This page collects calculated density of states near the Fermi level, density, Fermi velocity and formation energy for 11 crystals that contain carbon. The calculations were carried out in VASP at the rev-vdW-DF2 level.

\begin{tabular}{lrrrrr}
\hline
crystal & structure & DOS within 0.2 eV of the Fermi level (states/eV per atom) & density (g/cm³) & mean Fermi velocity (×10⁵ m/s) & formation energy (eV/atom) \\
\hline
TiWCN & R3m & 0.4 & 10.64 & 5.97 & -0.79 \\
HfTiC & R3m & 0.6 & 9.07 & 3.16 & -0.69 \\
Nb2GaC & R3m & 0.4 & 7.66 & 4.68 & -0.56 \\
GePbTeC & R3m & 0.2 & 8.04 & 12.21 & 0.34 \\
GePbSeC & R3m & 0.4 & 7.70 & 7.63 & 0.36 \\
GePbCS & P3m1 & 0.5 & 7.08 & 5.32 & 0.40 \\
NbSiSnC & Pmm2 & 0.6 & 6.16 & 3.25 & 0.48 \\
MoGeSnC & R3m & 0.9 & 6.87 & 3.81 & 0.55 \\
BeSnTeC & R3m & 0.6 & 6.14 & 7.02 & 0.63 \\
B2TeC & R3m & 0.2 & 5.34 & 8.26 & 0.73 \\
SnC & WC type & 0.5 & 7.39 & 7.91 & 1.55 \\
\hline
\end{tabular}

Of all crystals in the table, TiWCN has the lowest formation energy (-0.79 eV/atom) and SnC the highest (1.55 eV/atom). In general, the formation energy is lower where the density is higher. This does not hold for every pair. SnC has a higher density than NbSiSnC (7.39 g/cm³ against 6.16 g/cm³), but a higher formation energy (1.55 eV/atom against 0.48 eV/atom). Calculations of this kind do not show whether all of these crystals can be made. Some of them exist only on paper.